Crystals of space group Im-3m: calculated elastic constant C12 and volume per atom

I calculated the elastic constant C12 and volume per atom of 8 crystals of space group Im-3m with PBE in the unnamed plane-wave code and list the results in the table below.

```
crystal    C12 (GPa)  volume per atom (Å³)
Y3Mg4Sc        37.35                  26.5
Ta4Co7Ge6     151.38                  13.6
Y3ScRh4        97.18                  19.4
Y3ScHg4        56.28                  25.0
NbAu7         148.52                  18.0
In7Mo          45.89                  24.3
InMo7         191.49                  16.3
Au7W          162.24                  17.7
```

At the upper end of the elastic constant C12 values lies InMo7 with 191.49 GPa. At the lower end lies Y3Mg4Sc with 37.35 GPa. In general, the volume per atom is smaller where the elastic constant C12 is higher, although the trend is not strict. Compare Y3ScHg4 and In7Mo. The elastic constant C12 of Y3ScHg4 is higher (56.28 GPa against 45.89 GPa), but its volume per atom is larger (25.0 Å³ against 24.3 Å³), contrary to the tendency. The mean elastic constant C12 is 63.60 GPa for the 3 crystals that contain yttrium and 139.90 GPa for those that do not.

PBE usually gives volumes slightly larger than measured, and hence densities slightly too low.